Calculated Debye temperature and Young's modulus of crystals that contain scandium

The table lists the calculated Debye temperature and Young's modulus of 11 crystals that contain scandium, obtained with MACE-MPA-0+D3(BJ) in MACE 0.3.16. The mean atomic mass is not a calculated result but follows from the chemical formula.

```
crystal	elastic Debye temperature (K)	mean atomic mass (u)	Young's modulus (GPa)
MgSc4ZnO8 (F-43m)	622.90	28.39	188
YScSiGeO7 (P1)	513.45	31.51	140
Ca2ScBiO6 (R-3)	487.20	43.01	167
K2LaScTe4 (C2/m)	196.46	96.56	43
Sc4ZrHfO10 (Amm2)	525.52	38.10	174
Sc2AlInN4 (P2/m)	743.64	35.97	342
ScBiTeO2 (I4mm)	280.08	82.71	98
LaScSi2O7 (C2)	535.74	32.00	154
ScGaCu2O4 (P-3m1)	413.14	38.22	114
Lu2ScAlO6 (P-6m2)	479.12	51.79	202
ScZnAlO4 (Imma)	644.44	28.76	211
```

Crystals with a higher Debye temperature generally have a higher Young's modulus. LaScSi2O7 departs from this: its Debye temperature is higher than that of Lu2ScAlO6 (535.74 K against 479.12 K), yet its Young's modulus is lower (154 GPa against 202 GPa). The highest Young's modulus, 342 GPa, belongs to Sc2AlInN4, the lowest, 43 GPa, to K2LaScTe4.